Below you'll find 7 crystals that contain magnesium with their band gaps. These are calculated values. The method was PBE0-1/3, run in VASP 6.6.1. The structures were not relaxed with the method used here. That step was done with HSE06. The mean atomic mass was not calculated. It is read off from the formula of each crystal.

\begin{tabular}{lrrr}
\hline
crystal & structure & band gap (eV) & mean atomic mass (u) \\
\hline
MgAg2SnTe4 & Ama2 & 2.0 & 108.64 \\
MgAg2SnTe4 & Aem2 & 2.0 & 108.64 \\
MgAg2SnTe4 & I-42m & 2.0 & 108.64 \\
MgAg2SnTe4 & I-4 & 2.3 & 108.64 \\
Mg5HgO6 & P-6m2 & 2.4 & 34.84 \\
Mg5CdO6 & P-6m2 & 4.7 & 27.49 \\
Mg5ZnO6 & P-6m2 & 5.9 & 23.57 \\
\hline
\end{tabular}

Crystals with a larger band gap mostly have a lower mean atomic mass. It is a tendency, not a strict rule.